Volume per atom and density for a set of crystals that contain fluorine

Listed are 16 crystals that contain fluorine and their volume per atom and density. The calculations used PBEsol and were carried out in VASP. The mean atomic mass is not a calculated result. It follows from the chemical formula.

```
crystal	structure	volume per atom (Å³)	density (g/cm³)	mean atomic mass (u)
Ba2IBrF2	P4mm	26.78	5.37	86.58
Cs3SbF6	I4mm	24.32	4.33	63.45
GaF	zinc blende	21.22	3.47	44.36
Rb2YInF6	Fm-3m	20.82	3.90	48.86
LaYF6	R-3	20.37	3.48	42.73
KF	NiAs type	18.71	2.58	29.05
LaF2	CdI2 type	18.30	5.35	58.97
KCdCO3F	P-6m2	13.92	3.93	32.93
MnF2	rutile	13.01	3.95	30.98
NaF	Cmcm	12.61	2.77	20.99
MgGaF5	P2/m	11.85	3.78	27.00
ZnF2	Pnnm	11.64	4.92	34.46
MgF2	rutile	10.87	3.17	20.77
HF	Pnma	9.09	1.83	10.00
H4NF	F-43m	5.27	1.95	6.17
HF	rock salt	5.08	3.27	10.00
```

Where the mean atomic mass is higher, the density is mostly higher too. Compare GaF with MnF2. With 44.36 u against 30.98 u, GaF has the higher mean atomic mass. Its density, however, is lower, at 3.47 g/cm³ against 3.95 g/cm³. GaF is less dense than MnF2 despite its heavier atoms. Each atom simply takes up more room, 21.22 Å³ against 13.01 Å³. Rb2YInF6 and ZnF2 form a further exception. For Rb2YInF6 the mean atomic mass is 48.86 u and for ZnF2 it is 34.46 u, so Rb2YInF6 has the higher mean atomic mass. Even so, the density of Rb2YInF6, 3.90 g/cm³, is lower than that of ZnF2, 4.92 g/cm³. Although the atoms of Rb2YInF6 are heavier than those of ZnF2, Rb2YInF6 is less dense. This is because its volume per atom, 20.82 Å³, is larger than that of ZnF2, 11.64 Å³.

Such calculations leave open whether every one of these crystals can be made. Some of them exist only on paper.